The values in the table below are the gap between filled and empty levels and maximum shift of a host atom of 6 point defects in crystals that contain yttrium, calculated with LDA using the unnamed code.

| crystal | crystal structure | defect | gap between filled and empty levels (eV) | max. shift of a host atom (Å) |
|---|---|---|---|---|
| YBiTeO2 | I4mm | Y interstitial, cell of 26 atoms | 0.000 | 2.10 |
| La3YO6 | Cm | La vacancy (site 2 of 3), cell of 29 atoms | 0.000 | 0.89 |
| YAl3O6 | R3 | Al vacancy (site 1 of 3), cell of 39 atoms | 0.027 | 0.65 |
| YInCdO4 | R3m | In vacancy, cell of 27 atoms | 0.000 | 0.41 |
| Y2O3 | R-3c | Li interstitial, cell of 31 atoms | 0.076 | 0.35 |
| Y2ScAlN4 | R-3m | Y-on-Sc antisite, cell of 32 atoms | 0.105 | 0.06 |

The Y interstitial in YBiTeO2 comes out with the largest maximum shift of a host atom in the table (2.10 Å), and the Y-on-Sc antisite in Y2ScAlN4 with the smallest maximum shift of a host atom (0.06 Å). The maximum shift of a host atom tends to move opposite to the gap between filled and empty levels, in the sense that crystals whose gap between filled and empty levels is larger mostly have a smaller maximum shift of a host atom. An example that does not follow the pattern is the Al vacancy in YAl3O6, whose gap between filled and empty levels of 0.027 eV exceeds the 0.000 eV of the In vacancy in YInCdO4, while the maximum shift of a host atom of the Al vacancy in YAl3O6 (0.65 Å) is larger than that of the In vacancy in YInCdO4 (0.41 Å).